Volume per atom and density of crystals of three elements

Calculations with MACE-MPA-0 in MACE give the volume per atom and density shown here. The set holds 13 crystals of three elements. Mean atomic mass needs no calculation. The formula alone gives it.

```
crystal    structure  volume per atom (Å³)  density (g/cm³)  mean atomic mass (u)
Ta2CN          P-3m1                  11.0             14.7                    97
Mn2Ni3Au3      P-4m2                  14.4             12.6                   110
Hf2CrN3        P-3m1                  10.5             11.9                    75
HfTa3O8         Cmmm                  10.5             11.1                    71
NbW2Si6         C2/m                  13.8              8.4                    70
VFe2Sn          Ama2                  14.3              8.1                    70
CeSnO4        P4/nmm                  12.4              7.2                    54
LuScO3           R3c                  12.7              7.0                    54
TaFeO4         I-4m2                  12.9              6.5                    50
Si5GeSb8          Pm                  32.5              4.3                    85
Ti3AlC         Pm-3m                  14.3              4.2                    37
Mg5ZnO6         P2/m                   9.7              4.0                    24
VCrO4           Cmcm                  12.4              3.7                    28
```

There is a tendency here. Crystals with a higher density mostly show a higher mean atomic mass too. One exception is NbW2Si6 compared with Si5GeSb8. The density of NbW2Si6 is higher (8.4 g/cm³ against 4.3 g/cm³). Its mean atomic mass, 70 u, is still lower than the 85 u of Si5GeSb8.

The volume per atom of Si5GeSb8 is 32.5 Å³. For NbW2Si6 it is 13.8 Å³. This difference is the reason Si5GeSb8 is less dense, even with its heavier atoms. Density is mean atomic mass divided by volume per atom. Split the table in two. The 3 crystals that contain tantalum average 10.8 g/cm³ in density, the others 7.1 g/cm³. Ta2CN has the highest density in the table, at 14.7 g/cm³. VCrO4 has the lowest density, at 3.7 g/cm³.